Table of band gaps for crystals that contain oxygen

This table contains 9 crystals that contain oxygen with their band gaps, calculated with r2SCAN in the unnamed plane-wave code. Before the property calculations, each structure was relaxed with rVV10. Mean atomic masses are obtained from the formulas and are independent of the calculations.

\begin{tabular}{lrrr}
\hline
crystal & structure & band gap (eV) & mean atomic mass (u) \\
\hline
ReMoO6 & P2\_1/m & 0.00 & 47.3 \\
CrMoO6 & P2\_1/m & 1.64 & 30.5 \\
Cu3Sn5O8 & P4mm & 0.00 & 57.0 \\
Re3WO12 & Pmm2 & 0.00 & 58.4 \\
CdSnO2 & P4/nmm & 1.24 & 65.8 \\
MgCd3Sn2O6 & P4mm & 0.17 & 57.9 \\
WMoO6 & Amm2 & 0.38 & 47.0 \\
SnO & Pmn2\_1 & 1.77 & 67.4 \\
HfNb2Ge3O9 & P4mm & 0.00 & 48.4 \\
\hline
\end{tabular}

There is no evident relation between mean atomic mass and band gap among these crystals.